# Table of lattice parameter a and longitudinal speed of sound: crystals of space group Pm-3m that contain bromine

Here we compare 12 crystals of space group Pm-3m that contain bromine by their lattice parameter a and longitudinal speed of sound. The values are not measured but calculated, with PET-OMAD-S in UPET 0.3.1.

| crystal | a (Å) | longitudinal speed of sound (km/s) |
|---|---|---|
| Rb4IBr3 | 6.9752 | 2.5 |
| Rb4Br3Cl | 6.7776 | 2.7 |
| Rb3AgBr4 | 6.5637 | 2.9 |
| RbK3Br4 | 6.6362 | 2.9 |
| KAg3Br4 | 5.8593 | 3.2 |
| RbNa3Br4 | 6.2741 | 3.2 |
| K4Br3Cl | 6.4816 | 3.2 |
| Li4I3Br | 5.7962 | 3.2 |
| Na3LiBr4 | 5.8260 | 3.5 |
| Na4Br3Cl | 5.8618 | 3.6 |
| Na4Br3F | 5.7387 | 3.8 |
| K4H3Br | 6.0808 | 4.0 |

There is a tendency for lattice parameter a and longitudinal speed of sound to run in opposite directions: a larger lattice parameter a generally comes with a lower longitudinal speed of sound. The tendency has exceptions. One is K4H3Br, which has a larger lattice parameter a than Li4I3Br (6.0808 Å against 5.7962 Å) but a longitudinal speed of sound of 4.0 km/s, higher than the 3.2 km/s of Li4I3Br.